### Calculated change in volume per atom and distance to the site's neighbours of point defects in crystals that contain tellurium

Below are calculated values of change in volume per atom and distance to the site's neighbours for 10 point defects in crystals that contain tellurium. All calculations used r2SCAN+D3(BJ) in VASP 6.6.1.

```
crystal,crystal structure,defect,change in volume (%),mean distance to neighbours (Å)
BiSbTe2Se,R3m,"I-doped, cell of 30 atoms",3.0,3.24
W2Mo2Te3S5,P3m1,"As-doped, cell of 36 atoms",-0.8,2.56
Mo2TeS3,P3m1,"Bi-doped, cell of 24 atoms",0.2,2.89
W4Te5S3,Pm,25% Ta,0.8,2.75
Te,P3_121,3.7% I,1.9,3.07
SnTeS,P3m1,8.33% Ga,1.1,2.85
W4TeSe6S,P3m1,"Br-doped, cell of 48 atoms",-0.5,2.64
CuTe,Pmmn,12.5% Bi,-0.2,2.78
HfTe2,CdI2 type,"Sc-doped, cell of 27 atoms",-0.2,2.90
MoTe2,P2_1/m,6.25% Bi,-1.1,2.83
```

The extremes of change in volume per atom are 3.0 % for I-doped BiSbTe2Se and −1.1 % for MoTe2 with 6.25% Bi. The distance to the site's neighbours and the change in volume per atom tend to rise together. Where the distance to the site's neighbours is larger, the change in volume per atom is mostly larger. Sc-doped HfTe2 departs from the tendency relative to W4Te5S3 with 25% Ta: a larger distance to the site's neighbours (2.90 Å against 2.75 Å) with a smaller change in volume per atom (−0.2 % against 0.8 %). Averaged over the 3 crystals that contain molybdenum, the change in volume per atom is −0.6 %. Over the remaining crystals it is 0.8 %.